**Point defects in crystals that contain silicon: gap between filled and empty levels and maximum atomic spin moment**

All values in the table are calculated results: the gap between filled and empty levels and maximum atomic spin moment of 13 point defects in crystals that contain silicon, obtained with r2SCAN+rVV10 in the unnamed plane-wave code.

| crystal | crystal structure | defect | gap between filled and empty levels (eV) | max. spin moment of an atom (μB) |
|---|---|---|---|---|
| Mg2SiO4 | spinel | Mg-on-Si antisite, cell of 56 atoms | 0.0 | 0.000 |
| SiSn6O8 | F-43m | Bi-doped, cell of 60 atoms | 0.0 | 0.015 |
| SiO2 | Ibam | Ag-doped, cell of 54 atoms | 0.4 | 0.168 |
| ZnAg2SiO4 | Pc | Au-doped, cell of 32 atoms | 0.1 | 0.244 |
| Cs2SiF6 | Fm-3m | Cu interstitial, cell of 37 atoms | 1.0 | 0.322 |
| SiC | P6_3mc | Re-doped, cell of 32 atoms | 0.0 | 0.531 |
| Y2Si2O7 | C2/m | B-doped, cell of 33 atoms | 0.7 | 0.553 |
| CdSiSnO5 | C2/c | Cd vacancy, cell of 47 atoms | 0.2 | 0.815 |
| Si | diamond | Cr-doped, cell of 54 atoms | 0.3 | 2.589 |
| SiS2 | Ibam | Fe-doped, cell of 48 atoms | 0.5 | 3.164 |
| CdSiP2 | I-42d | Fe-doped, cell of 40 atoms | 0.8 | 3.270 |
| CoSi | P2_13 | Mn-doped, cell of 32 atoms | 0.0 | 3.614 |
| CuSiO3 | Pmma | Fe-doped, cell of 30 atoms | 0.0 | 3.802 |

Knowing the gap between filled and empty levels of a crystal in this table does not tell us much about its maximum atomic spin moment.